Mean nearest-neighbour distance and formation energy computed for crystals that contain oxygen

The table lists mean nearest-neighbour distance and formation energy for 15 crystals that contain oxygen, calculated with r2SCAN+rVV10 in VASP 6.6.1. Unlike the other columns, mean atomic mass follows directly from the formula.

| crystal | mean atomic mass (u) | mean nearest-neighbour distance (Å) | formation energy (eV/atom) |
|---|---|---|---|
| SrSnBr2O2 (P4mm) | 66 | 2.510 | -1.92 |
| ScNbPb2O6 (Pmm2) | 65 | 2.041 | -2.60 |
| CuCNO (Cm) | 26 | 1.374 | -0.31 |
| GeSnO3 (R-3) | 48 | 1.995 | -1.58 |
| BiO2 (P4_2/mnm) | 80 | 2.218 | -1.13 |
| CO (rock salt) | 14 | 1.974 | 2.35 |
| NaCNO (Cm) | 16 | 1.493 | -1.06 |
| YMgNO (P4/mmm) | 36 | 2.254 | -2.41 |
| LaFeO3 (P4mm) | 49 | 2.069 | -2.84 |
| ZrWO5 (I4mm) | 51 | 1.871 | -2.73 |
| ZrTiGe2O8 (I-4m2) | 34 | 1.807 | -2.64 |
| SrLaAlO4 (I4mm) | 45 | 2.083 | -3.57 |
| HfPbO3 (cubic perovskite) | 87 | 2.225 | -2.88 |
| MgCdCu2O4 (P4mm) | 41 | 1.987 | -1.16 |
| SrSc2B2O7 (R32) | 26 | 1.603 | -3.21 |

The mean nearest-neighbour distance is largest for SrSnBr2O2 at 2.510 Å and smallest for CuCNO at 1.374 Å. A higher mean atomic mass tends to go with a larger mean nearest-neighbour distance in this set. Compare ScNbPb2O6 with YMgNO: mean atomic mass 65 u and 36 u, mean nearest-neighbour distance 2.041 Å and 2.254 Å. Here the higher mean atomic mass comes with the smaller mean nearest-neighbour distance. ZrWO5 is another exception. Its mean atomic mass is higher than that of SrLaAlO4 (51 u against 45 u), yet its mean nearest-neighbour distance is smaller than that of SrLaAlO4 (1.871 Å against 2.083 Å).